### Crystals that contain silicon: longitudinal speed of sound, transverse speed of sound, mean nearest-neighbour distance and minimum optical phonon frequency

The following table contains the longitudinal speed of sound, transverse speed of sound, mean nearest-neighbour distance and minimum optical phonon frequency of 16 crystals that contain silicon. None of the values are measured. They were obtained from calculations with SevenNet-l3i5 in SevenNet.

| crystal | longitudinal speed of sound (km/s) | transverse speed of sound (km/s) | mean nearest-neighbour distance (Å) | min. optical phonon at Γ (cm⁻¹) |
|---|---|---|---|---|
| Ta3Si5Ge (C2) | 5.379 | 2.958 | 2.58 | 102.7 |
| Ti4W3MoSi8 (Pm) | 6.069 | 2.971 | 2.49 | 80.6 |
| Si6SnPb (P-42m) | 4.724 | 2.541 | 2.48 | 65.2 |
| Ni3Si (Cu3Au type) | 6.302 | 3.159 | 2.47 | 160.8 |
| LaCo3Si2 (P6/mmm) | 5.821 | 3.060 | 2.47 | 52.2 |
| Ti2NiPtSi2 (Pmn2_1) | 5.774 | 2.901 | 2.45 | 88.4 |
| VAlSi2S2 (P4mm) | 6.088 | 3.151 | 2.44 | 113.0 |
| NiPd2RuSi4 (Pm) | 5.636 | 2.498 | 2.39 | 78.2 |
| TiCo2IrSi4 (Pm) | 4.952 | 2.484 | 2.39 | 82.8 |
| La2MnSiO6 (P-1) | 5.866 | 2.653 | 1.98 | 80.1 |
| Mg4Hf2SiGeN8 (P1) | 6.437 | 3.359 | 1.94 | 100.6 |
| NbSi2C3 (Imm2) | 7.805 | 3.915 | 1.93 | 168.4 |
| RuSi3O8 (Immm) | 10.014 | 5.427 | 1.81 | 182.6 |
| In2SiGeO7 (Cm) | 6.214 | 3.124 | 1.77 | 96.2 |
| LuTiSi2O7 (C2/c) | 6.568 | 3.028 | 1.73 | 67.6 |
| ZrNbSi2O8 (I-4m2) | 8.333 | 4.273 | 1.72 | 126.7 |

The highest minimum optical phonon frequency in the table belongs to RuSi3O8 (182.6 cm⁻¹), while LaCo3Si2 has the lowest (52.2 cm⁻¹). As a rule, though not without exceptions, the crystals whose transverse speed of sound is higher are also those whose minimum optical phonon frequency is higher. The comparison of LaCo3Si2 with TiCo2IrSi4 runs against this pattern. Although LaCo3Si2 has a higher transverse speed of sound (3.060 km/s versus 2.484 km/s), its minimum optical phonon frequency of 52.2 cm⁻¹ is lower than that of TiCo2IrSi4 (82.8 cm⁻¹). A similar transverse speed of sound does not guarantee a similar minimum optical phonon frequency. For Ni3Si the two values are 3.159 km/s and 160.8 cm⁻¹, and for In2SiGeO7 they are 3.124 km/s and 96.2 cm⁻¹.